This table contains 9 crystals that contain caesium with their minimum direct gaps, calculated with PW91 in PySCF. All structures had been relaxed beforehand using PBE. Mean atomic mass is derived from the formula, not from the calculations.

| crystal | minimum direct gap (eV) | mean atomic mass (u) |
|---|---|---|
| CsI3 (Pnma) | 1.9 | 128.40 |
| Cs2PtI3Cl3 (R3m) | 1.2 | 105.33 |
| Cs2HfI3Cl3 (R3m) | 2.6 | 103.48 |
| Cs2SnI3Cl3 (R3m) | 0.9 | 96.84 |
| Cs4SnS4 (P-43m) | 2.1 | 86.51 |
| Cs2Sn2Br3Cl3 (P-4m2) | 0.7 | 84.93 |
| Cs2Sn2Br3Cl3 (P4mm) | 0.6 | 84.93 |
| Cs2Sn2Br3Cl3 (Pmmm) | 0.6 | 84.93 |
| CsMgF3 (cubic perovskite) | 6.7 | 42.84 |

No clear dependence of mean atomic mass on minimum direct gap is apparent in these data. For the 6 entries that contain chlorine, the mean minimum direct gap is 1.1 eV. It is 3.6 eV for all other entries.

Calculations like these do not establish that every listed crystal can be made. Some are known only on paper.